## Calculated ionisation energy and electron affinity, films with (110) faces

This table holds ionisation energy and electron affinity of 8 films with (110) faces. None of it is measured. I calculated everything with LDA in SIESTA. All structures had been relaxed with PBEsol first.

| crystal | crystal structure | film | ionisation energy (eV) | electron affinity (eV) |
|---|---|---|---|---|
| ZrPtSi(110) | half-Heusler | 10.7 Å | 3.75 | 3.7 |
| ScNiSb(110) | half-Heusler | 10.7 Å | 3.83 | 3.8 |
| ScInN2(110) | P4/mmm | 4.6 Å | 4.06 | 3.9 |
| Pb2SeS(110) | P4/mmm | 9.0 Å | 4.59 | 4.0 |
| GaBi(110) | zinc blende | 8.9 Å | 4.09 | 4.0 |
| GaAlN2(110) | P4/mmm | 14.5 Å | 4.67 | 4.1 |
| SiGeO4(110) | C222_1 | 15.0 Å | 8.46 | 4.3 |
| HfTiSe4(110) | I4_1/amd | 12.5 Å | 6.06 | 5.3 |

The ionisation energy ranges from 3.75 eV for ZrPtSi(110) to 8.46 eV for SiGeO4(110). The ionisation energy and the electron affinity tend to rise together in this table. SiGeO4(110) and HfTiSe4(110) go against this. SiGeO4(110) has the higher ionisation energy (8.46 eV against 6.06 eV), yet its electron affinity is smaller: 4.3 eV against 5.3 eV.